Runs in GPAW with PBEsol gave the band gaps of the 13 crystals that contain strontium listed in the table. Geometry: relaxed with r2SCAN prior to the calculations recorded here. Mean atomic masses were taken from the formulas, not from the calculations. Some of these crystals exist only on paper. Calculations of this kind gave no indication whether all of them can be made.

```
crystal	band gap (eV)	mean atomic mass (u)
SrAlSi (P-6m2)	0.0	47.56
SrZr2PbO6 (P4/mmm)	3.0	57.33
Sr2TiNbO6 (P4/mmm)	0.0	41.20
SrHf2PbO6 (P4/mmm)	3.2	74.78
BaSrHfTiO6 (Pmm2)	2.5	54.73
Sr2ZrSnO6 (I4/m)	3.9	48.12
SrGeTeS6 (P-31m)	0.0	53.36
SrPbTe2 (R-3m)	1.5	137.50
SrMgSe2 (P4/mmm)	0.8	67.47
BaSrTaAlO6 (F-43m)	3.4	52.89
SrCaTe2 (R-3m)	1.6	95.72
SrCu5 (P6/mmm)	0.0	67.56
SrTi2PbO6 (P4/mmm)	1.9	48.65
```

Across these crystals, the mean atomic mass showed no clear dependence on the band gap.